# Calculated maximum gap near the Fermi level and maximum atomic spin moment for point defects in crystals that contain tantalum

For 12 point defects in crystals that contain tantalum, the maximum gap near the Fermi level and maximum atomic spin moment were computed at the PBEsol level in Quantum ESPRESSO and are listed here.

```
crystal    crystal structure                               defect  max. gap near the Fermi level (eV)  max. spin moment of an atom (μB)
LaTaO4                P2_1/c         Ta vacancy, cell of 23 atoms                                 2.5                               0.3
Ba2TaAlO6             P4/mmm         Al vacancy, cell of 39 atoms                                 1.1                               0.3
ScTaO4                    Pc         Ta vacancy, cell of 23 atoms                                 2.5                               0.5
Ta3SbO10                  Pm           Ti-doped, cell of 28 atoms                                 1.6                               0.2
Ta2O5                   Cmmm                                20% N                                 0.8                               0.7
TaCu3S4                P-43m           Cl-doped, cell of 32 atoms                                 1.6                               0.2
YTaO4                   P2_1                              6.25% F                                 3.3                               0.1
Li2TaNbO6                 R3  Li-on-Nb antisite, cell of 40 atoms                                 2.8                               0.7
Na2TaNbO6                R-3  Na-on-Ta antisite, cell of 40 atoms                                 2.1                               0.4
Li3TaO4                I-43m           Zn-doped, cell of 32 atoms                                 3.2                               0.2
LiTaO3                   R3c                              4.17% N                                 2.2                               0.6
Na2TaO3                 C2/m           Pb-doped, cell of 36 atoms                                 1.4                               0.1
```

We found no clear connection between the maximum atomic spin moment and the maximum gap near the Fermi level of these crystals. The maximum gap near the Fermi level was largest for YTaO4 with 6.25% F (3.3 eV) and smallest for Ta2O5 with 20% N (0.8 eV).